For 11 crystals of three elements, elastic constant C33, volume per atom, formation energy and maximum zone-centre phonon frequency without LO shift were calculated with MACE-MPA-0 using MACE 0.3.16. The results are listed below.

| crystal | structure | C33 (GPa) | volume per atom (Å³) | formation energy (eV/atom) | max. phonon at Γ, no LO shift (cm⁻¹) |
|---|---|---|---|---|---|
| LaPbB12 | P4/mmm | 380 | 10.541 | -0.2373 | 1191.00 |
| HfVN2 | P3m1 | 389 | 10.260 | -1.4102 | 510.90 |
| LiBiO3 | R-3 | 72 | 13.008 | -1.3446 | 557.83 |
| Mg4HgO5 | R-3m | 278 | 10.631 | -2.2781 | 580.75 |
| TaSnC2 | P-4m2 | 136 | 15.645 | 0.4168 | 499.83 |
| AlInO3 | R-3c | 262 | 10.255 | -2.3523 | 667.20 |
| NiWGe | P4/nmm | 310 | 13.390 | 0.0189 | 308.49 |
| GdScIn | P6_3/mmc | 135 | 26.457 | -0.3480 | 173.99 |
| Rb5AuSb2 | R-3m | 39 | 41.468 | -0.4368 | 164.71 |
| TiSnN2 | R-3m | 217 | 12.928 | -0.4284 | 470.14 |
| NaPd2O3 | R-3m | 68 | 15.208 | -0.8925 | 469.95 |

Elastic constant C33 and volume per atom tend to move in opposite directions: where elastic constant C33 is higher, volume per atom is usually smaller. The tendency does not hold for LaPbB12 and AlInO3. With elastic constant C33 values of 380 GPa and 262 GPa, the volume per atom of LaPbB12 is larger: 10.541 Å³ against 10.255 Å³. Elastic constant C33 is highest for HfVN2 (389 GPa) and lowest for Rb5AuSb2 (39 GPa).